**Density of states near the Fermi level and lattice parameter b computed for a set of crystals of space group Pmmm that contain silicon**

Using PBE in GPAW, we computed the density of states near the Fermi level and lattice parameter b of 14 crystals of space group Pmmm that contain silicon. The table summarizes these results.

| crystal | DOS within 0.2 eV of the Fermi level (states/eV per atom) | b (Å) |
|---|---|---|
| Ti3TaSi4 | 0.622 | 4.4256 |
| Ti3TaSi2Ge2 | 0.620 | 4.5778 |
| Ti3NbSi4 | 0.616 | 4.3938 |
| Ti2SiGe | 0.607 | 3.7929 |
| HfTi2TaSi4 | 0.583 | 4.5242 |
| Ti2TaNbSi4 | 0.538 | 4.5526 |
| ZrTiSi2 | 0.535 | 3.8705 |
| Zr2TiNbSi4 | 0.533 | 4.6598 |
| Zr3NbSi4 | 0.522 | 4.7953 |
| Ta2NbVSi4 | 0.519 | 4.6140 |
| Cu3SiTe | 0.464 | 4.5835 |
| HfTaNb2Si4 | 0.452 | 4.7175 |
| Ta2SiGe | 0.433 | 3.8449 |
| Ta3Si5 | 0.379 | 3.5595 |

We find no clear trend between the lattice parameter b and the density of states near the Fermi level. The 8 crystals that contain titanium have a mean density of states near the Fermi level of 0.582 states/eV per atom. The remaining crystals average 0.462 states/eV per atom. Consider Ti3TaSi2Ge2 and Cu3SiTe. Their lattice parameters b are close (4.5778 Å and 4.5835 Å). Their densities of states near the Fermi level are clearly different (0.620 states/eV per atom and 0.464 states/eV per atom). Among these crystals, the density of states near the Fermi level is highest for Ti3TaSi4 (0.622 states/eV per atom). It is lowest for Ta3Si5 (0.379 states/eV per atom).